The ionisation energy, band gap and electron affinity of 6 films with (110) faces are given below. These values come from calculations with PBEsol+D3 in SIESTA. Before these calculations, all structures had been relaxed with PBE.

<table>
<tr><th>crystal</th><th>crystal structure</th><th>film</th><th>ionisation energy (eV)</th><th>band gap (eV)</th><th>electron affinity (eV)</th></tr>
<tr><td>SiC(110)</td><td>zinc blende</td><td>6.2 Å, H-capped</td><td>5.13</td><td>2.38</td><td>2.745</td></tr>
<tr><td>AlN(110)</td><td>zinc blende</td><td>6.2 Å</td><td>5.80</td><td>2.46</td><td>3.330</td></tr>
<tr><td>AlAs(110)</td><td>zinc blende</td><td>4.1 Å</td><td>5.60</td><td>1.97</td><td>3.630</td></tr>
<tr><td>Ga2InP3(110)</td><td>Cmc2_1</td><td>11.7 Å</td><td>5.24</td><td>1.45</td><td>3.786</td></tr>
<tr><td>InP(110)</td><td>zinc blende</td><td>12.6 Å</td><td>5.14</td><td>1.07</td><td>4.074</td></tr>
<tr><td>AlSb(110)</td><td>zinc blende</td><td>11.0 Å</td><td>4.73</td><td>0.53</td><td>4.197</td></tr>
</table>

Look at the column for the band gap. Its largest entry, 2.46 eV, is that of AlN(110). Its smallest entry, 0.53 eV, is that of AlSb(110). Next we compare the band gap with the electron affinity. Crystals with a larger band gap mostly have a smaller electron affinity. An exception to the trend: AlN(110) has a larger band gap than SiC(110) (2.46 eV against 2.38 eV), but a larger electron affinity (3.330 eV against 2.745 eV).